Listed here are 12 crystals that contain sodium with their band gap and mean nearest-neighbour distance, all calculated at the PBE+D4 level using CP2K 2026.2.

| crystal | structure | band gap (eV) | mean nearest-neighbour distance (Å) |
|---|---|---|---|
| NaLiC2 | Imm2 | 3.689 | 1.819 |
| NaBrO3 | P2_13 | 4.062 | 1.858 |
| NaF | rock salt | 6.082 | 2.349 |
| NaCaO2 | P4/mmm | 0.000 | 2.386 |
| Na4SrSe2F2 | P4/mmm | 1.232 | 2.526 |
| Na4SrTe2F2 | P4/mmm | 0.565 | 2.634 |
| K2NaSbS4 | I-42m | 1.930 | 2.651 |
| NaSrIn3P4 | P-43m | 0.336 | 2.664 |
| NaLiAg8Cl10 | P-1 | 1.285 | 2.699 |
| NaLi2As | Heusler | 1.087 | 2.767 |
| Na3LiCl4 | Pm-3m | 5.174 | 2.778 |
| NaCl | rock salt | 4.976 | 2.834 |

NaCl has the largest mean nearest-neighbour distance in the table (2.834 Å), and NaLiC2 the smallest mean nearest-neighbour distance (1.819 Å). Across these crystals, the mean nearest-neighbour distance shows no clear trend with the band gap.